### Surface energy and mean nearest-neighbour distance in films that contain gold

Using MACE 0.3.16 and the MACE-MPA-0 method, we computed the surface energy and mean nearest-neighbour distance for 16 films that contain gold, and the table gathers them in one place.

```
crystal            crystal structure    film  surface energy (J/m²)  mean nearest-neighbour distance (Å)
ZnAu(110)                  CsCl type  13.5 Å                   0.63                                 2.75
In4AuPt(11-20)                  R-3m   4.6 Å                   0.61                                 2.79
InAgAu3(11-20)                  P3m1   4.6 Å                   0.59                                 2.80
Ni3Au2Sn2(001)                  C2/m  15.1 Å                   0.96                                 2.56
CuAu5Sn6(100)                   C2/m   6.6 Å                   0.54                                 2.79
Li2NiAuO4(100)                 I-4m2   6.5 Å                   0.43                                 2.05
V8Au(100)                     I4/mmm   4.4 Å                   2.72                                 2.50
ScAu2(100)                    I4/mmm   5.3 Å                   1.36                                 2.85
CuAu(11-20)                  WC type   8.6 Å                   0.88                                 2.60
Cd2AgAuSb2(11-20)                R3m   4.7 Å                   0.34                                 2.76
ScAuGe(11-20)                 P6_3mc   8.6 Å                   1.16                                 2.67
AlAuO2(11-20)                   R-3m   5.8 Å                   1.07                                 1.90
AuPt(10-10)                     R-3m   5.8 Å                   1.25                                 2.75
Cu3Au(111)                Cu3Au type  10.9 Å                   0.99                                 2.63
Zr2Au(101)                    I4/mmm  12.6 Å                   1.71                                 2.97
AuBi2(111)                  fluorite  16.4 Å                   0.31                                 3.04
```

The surface energy ranges from 0.31 J/m² for AuBi2(111) up to 2.72 J/m² for V8Au(100). Among these crystals, no consistent link between the mean nearest-neighbour distance and the surface energy stands out.